Below are the elastic constant C11, formation energy and elastic constant C44 of 6 crystals that contain aluminium. We calculated them with LDA, using VASP 6.6.1.

| crystal | structure | C11 (GPa) | formation energy (eV/atom) | C44 (GPa) |
|---|---|---|---|---|
| AlInO3 | R3c | 400.2 | −2.669 | 100.97 |
| LiAlGe | half-Heusler | 126.0 | −0.341 | 59.86 |
| Al2PN | R3m | 188.6 | −0.812 | 49.98 |
| Al2AsP | P3m1 | 144.7 | −0.528 | 34.13 |
| AlGaAu2O4 | R-3m | 307.5 | −1.856 | 33.02 |
| AlGaSbAs | R3m | 120.5 | −0.244 | 31.37 |

Of all the crystals here, AlGaSbAs has the highest formation energy: −0.244 eV/atom. At the other end sits AlInO3, with −2.669 eV/atom. Rank the crystals by elastic constant C11, then by formation energy. The second ranking is the first turned upside down.